The following table summarises calculated mean nearest-neighbour distance and minimum direct gap for 14 single layers, obtained with PBEsol in CP2K.

\begin{tabular}{lrr}
\hline
crystal & mean nearest-neighbour distance (Å) & minimum direct gap (eV) \\
\hline
Sn2PNCl2 & 2.27 & 0.652 \\
HfO2 & 2.08 & 5.318 \\
BaSnO2 & 2.37 & 1.210 \\
HgI2 & 2.83 & 1.841 \\
InSbTe2S & 2.86 & 0.849 \\
BP & 1.85 & 0.868 \\
HfS2 & 2.53 & 2.053 \\
Mo2SeS3 & 2.42 & 1.730 \\
As5P & 2.44 & 0.283 \\
ScInTe2S & 2.76 & 1.088 \\
BAs & 1.95 & 0.720 \\
Bi2Te2Se & 3.07 & 1.176 \\
GeSnSe2S2 & 2.54 & 0.424 \\
HfSe2 & 2.67 & 1.457 \\
\hline
\end{tabular}

Here the mean nearest-neighbour distance varies without any evident dependence on the minimum direct gap. Taking the 3 crystals that contain hafnium as one group, their mean minimum direct gap comes to 2.943 eV, against 0.986 eV for all other crystals in the table.